Point defects in crystals that contain arsenic: distance to the site's neighbours and change in volume per atom

Calculations with r2SCAN in VASP 6.6.1 gave the distance to the site's neighbours and change in volume per atom shown here for 8 point defects in crystals that contain arsenic.

| crystal | crystal structure | defect | mean distance to neighbours (Å) | change in volume (%) |
|---|---|---|---|---|
| B3Sb2As | P3m1 | 25% C | 2.04 | −9.921 |
| Ga5InSb4As2 | P3m1 | Si-doped, cell of 36 atoms | 2.46 | −0.624 |
| Al6SbAs5 | P3m1 | Ti-doped, cell of 48 atoms | 2.52 | 0.462 |
| Ga3In3As5P | Pmm2 | Cd-doped, cell of 24 atoms | 2.58 | −0.125 |
| In2SbAs | I-42d | P-doped, cell of 32 atoms | 2.59 | −0.757 |
| TaAs | I4_1md | Nb-doped, cell of 36 atoms | 2.62 | 0.057 |
| ThSc3As4 | Pm-3m | 6.25% Sn | 2.94 | 1.208 |
| CaAuAs | P6_3/mmc | 12.5% La | 3.26 | 1.011 |

A larger distance to the site's neighbours mostly goes with a larger change in volume per atom in this set. The tendency does not hold in every case. Compare P-doped In2SbAs and Ti-doped Al6SbAs5: the former has the larger distance to the site's neighbours (2.59 Å against 2.52 Å), but its change in volume per atom is smaller (−0.757 % against 0.462 %). Across the table, the distance to the site's neighbours ranges from 2.04 Å for B3Sb2As with 25% C to 3.26 Å for CaAuAs with 12.5% La. Mean distance to the site's neighbours: 2.40 Å for the 4 crystals that contain antimony, 2.85 Å for the rest.